The table lists degree of spin polarisation near the Fermi level and volume per atom for 10 crystals that contain copper. All values were calculated with PBEsol in VASP.

| crystal | structure | degree of spin polarisation (%) | volume per atom (Å³) |
|---|---|---|---|
| CoCu2GeTe4 | I-42m | 26 | 25.227 |
| Co5Cu3 | R-3m | 73 | 10.739 |
| Co5Cu3 | Fmm2 | 67 | 10.749 |
| BaTiCuH6 | F-43m | 87 | 11.966 |
| Mn2CuAgAs2 | P-4m2 | 23 | 14.885 |
| Ni2Cu2Ir | I4/mmm | 48 | 11.673 |
| Al2Co2CuIr | P-4m2 | 45 | 15.036 |
| AlCo2Cu | P4/mmm | 73 | 11.060 |
| TiNbCu3 | I4mm | 0 | 13.654 |
| CoCu3 | P4/mmm | 61 | 11.185 |

Sorting by degree of spin polarisation near the Fermi level roughly reverses the order by volume per atom. The crystals with a higher degree of spin polarisation near the Fermi level mostly show a smaller volume per atom. The trend fails for BaTiCuH6 and Co5Cu3 (Fmm2). By degree of spin polarisation near the Fermi level, BaTiCuH6 is ahead: 87 % against 67 %. By volume per atom, the result is larger for BaTiCuH6: 11.966 Å³ against 10.749 Å³. The tendency also breaks for CoCu2GeTe4 and TiNbCu3. CoCu2GeTe4 leads in degree of spin polarisation near the Fermi level with 26 % to 0 %. Its volume per atom of 25.227 Å³ is nonetheless larger than the 13.654 Å³ found for TiNbCu3. The degree of spin polarisation near the Fermi level spans from 0 % for TiNbCu3 to 87 % for BaTiCuH6.

These calculations do not show whether all of these crystals can be made. Some exist only on paper.